The table below gives the volume per atom, Young's modulus and Debye temperature of 9 crystals of space group Cmmm, calculated with PBEsol in VASP 6.6.1.

```
crystal	volume per atom (Å³)	Young's modulus (GPa)	elastic Debye temperature (K)
MgCdF4	13.1	83.7	372.9
ZnCdF4	13.5	73.4	319.0
Mg3ZnS2O2	13.7	155.1	580.3
AgPd3	15.0	160.6	304.3
Al3In	18.7	47.1	250.8
Bi4TeSeO4	19.1	97.3	245.1
AuSn	21.2	15.1	79.2
Hg4TeSe3	24.0	58.0	169.0
Rb2Ca2BrCl5	31.1	30.9	221.6
```

- The Debye temperature ranges from 79.2 K for AuSn to 580.3 K for Mg3ZnS2O2.
- Crystals with a larger volume per atom tend, on the whole, to have a lower Debye temperature.
- An exception can be seen in Rb2Ca2BrCl5, whose volume per atom (31.1 Å³) is larger than that of AuSn (21.2 Å³), while its Debye temperature (221.6 K) is higher than that of AuSn (79.2 K).
- The volume per atom is 13.5 Å³ for ZnCdF4 and 13.7 Å³ for Mg3ZnS2O2, practically the same. The Debye temperature, by contrast, is 319.0 K and 580.3 K respectively.